### Maximum zone-centre phonon frequency without LO shift and volume per atom of crystals of three elements

The following table gives the maximum zone-centre phonon frequency without LO shift and volume per atom of 9 crystals of three elements. The values are results of rev-vdW-DF2 calculations carried out in CP2K. Unlike the other quantities, the mean atomic mass requires no calculation beyond the formula.

```
crystal         structure  max. phonon at Γ, no LO shift (cm⁻¹)  mean atomic mass (u)  volume per atom (Å³)
Pb2TeSe             P-4m2                                 115.9                   155                 45.50
AlInBi2             P-4m2                                 265.1                   140                 36.69
LaIrP              I4_1md                                 324.7                   121                 20.80
Hf2Se3S              P3m1                                 301.1                   104                 24.03
Sc3TlC              Pm-3m                                 442.1                    70                 18.58
SrBrCl               Cmmm                                 220.3                    68                 36.15
SrTaO3   cubic perovskite                                 610.3                    63                 13.09
Al2SbP              P-4m2                                 373.0                    52                 25.14
GaAlN2               R-3m                                 670.3                    31                  9.11
```

The volume per atom ranges from 9.11 Å³ for GaAlN2 to 45.50 Å³ for Pb2TeSe. Sorting the table by maximum zone-centre phonon frequency without LO shift shows the volume per atom decreasing for the most part. An exception is AlInBi2: its maximum zone-centre phonon frequency without LO shift is higher than that of SrBrCl (265.1 cm⁻¹ against 220.3 cm⁻¹), yet its volume per atom is larger (36.69 Å³ against 36.15 Å³).